In a series of VASP calculations with r2SCAN+rVV10, the electron affinity and ionisation energy were determined for 11 sheets that contain sulfur, and the table summarizes the outcome. The geometries entering the calculations had been obtained earlier by relaxation with r2SCAN+D3(BJ).

| crystal | form | electron affinity (eV) | ionisation energy (eV) |
|---|---|---|---|
| HfSnS4 | single layer | 6.2 | 6.92 |
| SnSeS | 2 layers | 5.3 | 6.42 |
| ZrHfS4 | single layer | 5.2 | 6.76 |
| PtSeS | 2 layers | 5.1 | 6.27 |
| HfSeS | 3 layers | 5.1 | 6.17 |
| HfTeS | 2 layers | 4.9 | 5.06 |
| Hf2TeSe2S | single layer | 4.8 | 5.25 |
| Nb2SeS3Br4 | 2 layers | 4.2 | 5.78 |
| Cu2WS4 | single layer | 4.1 | 5.87 |
| WS2 | 4 layers | 4.1 | 5.31 |
| GaS | 3 layers | 3.7 | 5.98 |

The ionisation energy spans a range from 5.06 eV for HfTeS up to 6.92 eV for HfSnS4. The ionisation energy and the electron affinity broadly rise together: crystals whose ionisation energy is higher usually also have a larger electron affinity. One pair that departs from this trend is GaS and HfTeS. Although the ionisation energy of GaS is higher (5.98 eV compared with 5.06 eV), its electron affinity of 3.7 eV is smaller than the 4.9 eV found for HfTeS. The same kind of deviation also occurs for Cu2WS4 relative to Hf2TeSe2S, where a higher ionisation energy (5.87 eV versus 5.25 eV) is accompanied by an electron affinity that is smaller (4.1 eV versus 4.8 eV).